## Data: minimum optical phonon frequency and Debye temperature of crystals of space group Cm that contain oxygen

13 crystals of space group Cm that contain oxygen, minimum optical phonon frequency and Debye temperature. All values calculated with SevenNet-l3i5 in SevenNet 0.13.0.

```
crystal     min. optical phonon at Γ (cm⁻¹)  elastic Debye temperature (K)
SnSiO3                                   51                            358
Al3BiO6                                  71                            357
TaNbAl2O8                               100                            539
Al3In2CuO8                               56                            468
HfIn2SiO7                                69                            360
Cd2HgO3                                  31                            182
TaNb2CO2                                122                            464
AlGaIn2S5O                               42                            277
MgZn5O6                                  92                            411
Zn2GaIn3O8                               74                            407
Mg2SiSnO6                                64                            473
In2SiSnO7                                79                            396
Zn4CdGeO6                                53                            285
```

In most cases, the higher the minimum optical phonon frequency, the higher the Debye temperature. One exception: In2SiSnO7, with minimum optical phonon frequency 79 cm⁻¹, has a Debye temperature of 396 K, while Al3In2CuO8, with minimum optical phonon frequency 56 cm⁻¹, has 468 K. So In2SiSnO7 has the higher minimum optical phonon frequency but its Debye temperature is lower. The minimum optical phonon frequency of TaNb2CO2, 122 cm⁻¹, is the highest in the table. That of Cd2HgO3, 31 cm⁻¹, is the lowest.